Calculated values of lattice parameter a, maximum zone-centre phonon frequency without LO shift, shear modulus and longitudinal speed of sound are given below for 9 crystals with the half-Heusler structure. All were obtained with PET-OMat-S in UPET 0.3.1.

| crystal | a (Å) | max. phonon at Γ, no LO shift (cm⁻¹) | shear modulus (GPa) | longitudinal speed of sound (km/s) |
|---|---|---|---|---|
| TaInPt | 6.265 | 180.25 | 55.8 | 4.2 |
| TaAlPt | 6.064 | 284.49 | 68.2 | 4.6 |
| NbGaPt | 6.078 | 208.01 | 57.7 | 4.7 |
| TmNiP | 5.892 | 238.06 | 57.9 | 4.9 |
| InCuSn | 6.415 | 133.06 | 18.8 | 3.4 |
| MgMnBi | 6.599 | 200.62 | 8.7 | 2.8 |
| TaTlPt | 6.322 | 164.12 | 53.3 | 3.8 |
| LuPtBi | 6.664 | 119.43 | 43.7 | 3.4 |
| TaGaPt | 6.062 | 194.02 | 61.6 | 4.3 |

The longitudinal speed of sound is highest for TmNiP, with 4.9 km/s, and lowest for MgMnBi, with 2.8 km/s. On the whole, the lattice parameter a is smaller where the longitudinal speed of sound is higher, although the tendency is not strict. An exception is seen for NbGaPt and TaGaPt: NbGaPt has the higher longitudinal speed of sound of the two (4.7 km/s against 4.3 km/s), yet its lattice parameter a is larger (6.078 Å against 6.062 Å). A steady decrease of the longitudinal speed of sound is seen when one element is replaced by the next in its group: TaAlPt 4.6 km/s, TaGaPt 4.3 km/s, TaInPt 4.2 km/s, TaTlPt 3.8 km/s.